For 8 films that contain silicon we compute the density of states near the Fermi level and mean nearest-neighbour distance with PBE, using Quantum ESPRESSO 7.5, and collect the results in the table below.

```
crystal,crystal structure,film,DOS within 0.2 eV of the Fermi level (states/eV per atom),mean nearest-neighbour distance (Å)
HfCoNiSi2(100),I-4m2,7.5 Å,0.776,2.32
Pd2SiGe(100),Pmn2_1,6.9 Å,0.376,2.43
CaCu2Si2(100),I4/mmm,8.1 Å,0.414,2.49
ZrTiSi4(010),Amm2,7.2 Å,0.703,2.50
HfPtSi2(100),Pmn2_1,4.1 Å,0.431,2.51
ZrSi2(001),Cmcm,7.4 Å,0.404,2.53
WSiGe(110),I4mm,11.6 Å,0.627,2.57
TiNbSi2Ge2(100),C2,6.5 Å,0.568,2.59
```

HfCoNiSi2(100) shows the highest density of states near the Fermi level in the table (0.776 states/eV per atom), while Pd2SiGe(100) shows the lowest (0.376 states/eV per atom). In this table the density of states near the Fermi level and the mean nearest-neighbour distance show no clear relation.